Calculated ionisation energy, band gap and electron affinity of films that contain silicon

The table below lists the ionisation energy, band gap and electron affinity of 10 films that contain silicon. All values were calculated with PBE0@PBE in GPAW. Before these calculations, the structures were relaxed with a different method, PBEsol.

```
crystal	crystal structure	film	ionisation energy (eV)	band gap (eV)	electron affinity (eV)
Si3Ge2(001)	C2/m	16.0 Å, H-capped	5.34	2.162	3.18
Si3GeSn2(100)	I-4m2	8.3 Å, H-capped	5.16	2.149	3.01
SiC(110)	zinc blende	4.6 Å, H-capped	6.24	4.380	1.86
Si5Ge(010)	Imm2	17.4 Å, H-capped	5.20	2.025	3.18
HfSiO4(110)	I4_1/amd	9.3 Å	9.57	7.060	2.51
Si2Ge3Sn(010)	Imm2	6.1 Å, H-capped	4.93	2.327	2.61
SiGe(100)	I-4m2	3.9 Å, H-capped	5.73	3.461	2.27
Si2N2O(110)	Cmc2_1	14.1 Å	8.11	6.027	2.08
MgSiN2(100)	Pna2_1	7.9 Å	6.11	4.203	1.91
SiCO4(110)	C222_1	4.4 Å	10.37	9.081	1.29
```

The band gap and the electron affinity tend to move in opposite directions here: a larger band gap usually comes with a smaller electron affinity. The trend does not hold for HfSiO4(110) and MgSiN2(100). The band gap is 7.060 eV for HfSiO4(110) and 4.203 eV for MgSiN2(100), while the electron affinity is 2.51 eV and 1.91 eV respectively, so the electron affinity of HfSiO4(110) is larger. If we separate out the 5 crystals that contain germanium, their mean electron affinity comes to 2.85 eV, against 1.93 eV for the rest.